## Crystals with the cubic perovskite structure: minimum optical phonon frequency, Poisson's ratio and formation energy

For 8 crystals with the cubic perovskite structure, I ran PBE calculations in VASP 6.6.1 and collected the minimum optical phonon frequency, Poisson's ratio and formation energy in the table below.

| crystal | min. optical phonon at Γ (cm⁻¹) | Poisson's ratio | formation energy (eV/atom) |
|---|---|---|---|
| ScInO3 | -298.5 | 0.36 | -1.785 |
| MgSnO3 | -250.3 | 0.30 | -1.480 |
| CaTiO3 | -144.8 | 0.25 | -3.103 |
| SnSiO3 | -79.0 | 0.26 | -1.720 |
| TlHgCl3 | -44.0 | 0.37 | -0.727 |
| RbHgCl3 | 22.7 | 0.35 | -1.147 |
| CsCaCl3 | 42.3 | 0.27 | -2.315 |
| TaCdO3 | 56.1 | 0.36 | -1.991 |

- TaCdO3 has the highest minimum optical phonon frequency in the table at 56.1 cm⁻¹, and ScInO3 the lowest minimum optical phonon frequency at -298.5 cm⁻¹.
- In this table the Poisson's ratio and the minimum optical phonon frequency show no clear relation.
- Split the table into the 3 crystals that contain chlorine and the others: the mean minimum optical phonon frequency is 7.0 cm⁻¹ for the first group and -143.3 cm⁻¹ for the second.

The table lists imaginary phonon frequencies as negative numbers. If one appears, the structure in this form is not stable.